## Calculated density and volume per atom for crystals of space group I4/mmm

For 11 crystals of space group I4/mmm, we calculated the density and volume per atom with PBE in Quantum ESPRESSO, and the results are gathered in the table below.

| crystal | density (g/cm³) | volume per atom (Å³) |
|---|---|---|
| MnAl4Ni | 4.0 | 15.44 |
| BaCaAs | 4.3 | 32.51 |
| SrFe2P2 | 5.2 | 16.55 |
| Y2Sc2GaN5 | 5.3 | 12.70 |
| BaYAs | 5.8 | 28.81 |
| Ba3Zr2O7 | 6.0 | 16.41 |
| LaFe2Si2 | 6.2 | 16.34 |
| ZrCo2Si2 | 6.5 | 13.52 |
| Mn | 7.9 | 11.52 |
| HfNb4N5 | 9.3 | 11.04 |
| Co2Ir | 14.0 | 12.28 |

Crystals with a larger volume per atom mostly have a lower density, although this is a tendency rather than a strict rule. Compare BaYAs with MnAl4Ni. Although the volume per atom of BaYAs (28.81 Å³) is larger than that of MnAl4Ni (15.44 Å³), the density of BaYAs (5.8 g/cm³) is higher than that of MnAl4Ni (4.0 g/cm³).

Comparing BaYAs with MnAl4Ni, we find the larger volume per atom in BaYAs, but also the heavier atoms: 100 u on average, compared with 37 u. The heavier atoms more than compensate, and that alone makes BaYAs the denser of the two. A similar case involves LaFe2Si2 and Y2Sc2GaN5. Comparing the two, LaFe2Si2 has the larger volume per atom at 16.34 Å³, whereas Y2Sc2GaN5 has 12.70 Å³. Even so, the density of LaFe2Si2 is higher than that of Y2Sc2GaN5, 6.2 g/cm³ against 5.3 g/cm³. At first sight it may seem odd that LaFe2Si2 is denser than Y2Sc2GaN5 although it has the larger volume per atom. The explanation is that its atoms are heavier on average, with a mean atomic mass of 61 u against 41 u. Since density is mean atomic mass divided by volume per atom, this is the whole reason. Among these crystals, BaCaAs has the largest volume per atom, at 32.51 Å³, and HfNb4N5 the smallest volume per atom, at 11.04 Å³.